### Data on net spin moment per atom and band gap for crystals that contain fluorine

Calculations with HSE06 in the unnamed code gave the net spin moment per atom and band gap shown here for 8 crystals that contain fluorine. Lattice parameters and atomic positions come from an earlier relaxation with PBE.

```
crystal     structure  net moment per atom (μB)  band gap (eV)
NiF2           rutile                     0.000           5.94
CaMnF4         I4/mcm                     0.833           5.12
ZnCuF4         I4/mcm                     0.167           5.02
MnF2           rutile                     0.000           4.85
Cs2TlMoF6       Fm-3m                     0.300           3.70
CoF3             R-3c                     1.000           0.00
Rb4CrPtF12       R-3m                     0.111           0.00
Cs4CrPtF12       R-3m                     0.111           0.00
```

No clear relation between band gap and net spin moment per atom is seen in this table. Although CaMnF4 and ZnCuF4 are close in band gap, at 5.12 eV and 5.02 eV, they differ clearly in net spin moment per atom, at 0.833 μB and 0.167 μB.